Computed mean nearest-neighbour distance, density of states near the Fermi level and Fermi velocity of crystals of two elements

VASP was used to compute the mean nearest-neighbour distance, density of states near the Fermi level and Fermi velocity of 19 crystals of two elements with AM05. The table collects the results.

| crystal | mean nearest-neighbour distance (Å) | DOS within 0.2 eV of the Fermi level (states/eV per atom) | mean Fermi velocity (×10⁵ m/s) |
|---|---|---|---|
| CuO (wurtzite) | 1.90 | 1.1 | 2.369 |
| NiCu (Cmmm) | 2.42 | 1.0 | 3.049 |
| PdRh (P4/mmm) | 2.69 | 1.8 | 3.567 |
| LaS (rock salt) | 2.90 | 0.5 | 7.252 |
| HfTa (P4/mmm) | 2.90 | 1.3 | 4.489 |
| Cu3Au (P-6m2) | 2.55 | 0.3 | 10.294 |
| PtRu (WC type) | 2.69 | 1.4 | 3.672 |
| MnN (rock salt) | 2.02 | 0.6 | 5.049 |
| FePd (P4/mmm) | 2.64 | 0.6 | 4.673 |
| CdTe (NiAs type) | 3.02 | 0.3 | 4.605 |
| AlCu (WC type) | 2.57 | 0.2 | 8.258 |
| ThAu (Cmcm) | 2.97 | 1.0 | 3.324 |
| AuPt3 (I4/mmm) | 2.79 | 1.4 | 3.208 |
| HfRu (CsCl type) | 2.77 | 0.2 | 7.321 |
| CoPd (WC type) | 2.59 | 1.0 | 3.282 |
| YAu (CsCl type) | 3.08 | 0.6 | 5.992 |
| CuAg (CsCl type) | 2.63 | 0.3 | 12.631 |
| Ag3Au (Cmmm) | 2.86 | 0.3 | 12.013 |
| Li3Sb (P4/mmm) | 2.94 | 0.5 | 5.608 |

At the top for mean nearest-neighbour distance stands YAu, with 3.08 Å. At the bottom stands CuO, with 1.90 Å. The Fermi velocity and the mean nearest-neighbour distance show no clear link in this table.